### Electron affinity, ionisation energy and band gap in a set of single layers

For 6 single layers the calculated electron affinity, ionisation energy and band gap are given below. The calculations used vdW-DF-C09 and were run in SIESTA 5.4.2. All structures had first been relaxed using rev-vdW-DF2.

```
crystal,electron affinity (eV),ionisation energy (eV),band gap (eV)
Ag2ReCl6,5.7,6.298,0.61
MoS2,4.2,5.982,1.75
PtSnSe4,4.7,5.550,0.85
WSe2,3.8,5.460,1.67
GeSnBi4Te8,4.3,5.077,0.75
WMoTe2Se2,3.7,5.033,1.31
```

In most pairs of crystals, the one with the larger electron affinity has the smaller band gap. Compare MoS2 and WMoTe2Se2: electron affinity 4.2 eV and 3.7 eV, band gap 1.75 eV and 1.31 eV. Here the crystal with the larger electron affinity has the larger band gap, against the trend. The band gap is largest for MoS2, with 1.75 eV, and smallest for Ag2ReCl6, with 0.61 eV.